Volume per atom and Debye temperature were calculated for 17 crystals that contain selenium with PET-OMat-S in UPET 0.3.1 and are collected below. Mean atomic mass: taken from the formula, not computed.

```
crystal              mean atomic mass (u)  volume per atom (Å³)  elastic Debye temperature (K)
Ge4Te2SeS (P2/m)                    82.09                  24.2                          266.3
GaCuHg2Se4 (I-4)                   106.29                  26.4                          190.8
Hg5TeSeS3 (R3m)                    130.57                  29.6                          147.6
MgCd3HgSe5 (Cm)                     95.70                  29.5                          182.0
HgPSe2 (R-3m)                       97.38                  22.2                          163.8
Mg6TeSe5 (C2/m)                     55.69                  21.9                          352.6
MgZn2SeS2 (I-4m2)                   49.69                  22.3                          313.7
Pb4TeSe2S (Pmmm)                   143.30                  30.6                          177.0
Li2AlGaTeSe3 (P1)                   59.39                  25.5                          237.2
Pb2TeSe (R-3m)                     155.24                  32.6                          161.6
In4CdP4Se (R3m)                     77.46                  27.1                          265.3
Hg8Te3Se4S (P3m1)                  145.97                  32.6                          138.9
ZnIn3Se3S (Pm-3m)                   84.85                  23.6                          221.3
CuHgSeS (P3m1)                      93.79                  23.6                          163.3
Hg5Te3Se2 (Imm2)                   154.37                  34.4                          142.3
Ba2HfSe2S2 (I4/mmm)                 96.46                  29.3                          239.2
InAgSe2 (R-3m)                      95.16                  23.0                          184.7
```

Range of Debye temperature: from 138.9 K for Hg8Te3Se4S to 352.6 K for Mg6TeSe5. Crystals with a higher Debye temperature mostly have a lower mean atomic mass.

Counterexample: Debye temperature of GaCuHg2Se4 is higher than that of CuHgSeS (190.8 K, 163.3 K), yet the mean atomic mass of GaCuHg2Se4 is higher (106.29 u, 93.79 u). Debye temperature is almost the same for HgPSe2 and Pb2TeSe, 163.8 K and 161.6 K. Mean atomic mass differs clearly: 97.38 u and 155.24 u. Crystals that contain magnesium: 3, mean Debye temperature 282.8 K. All others: mean 192.8 K.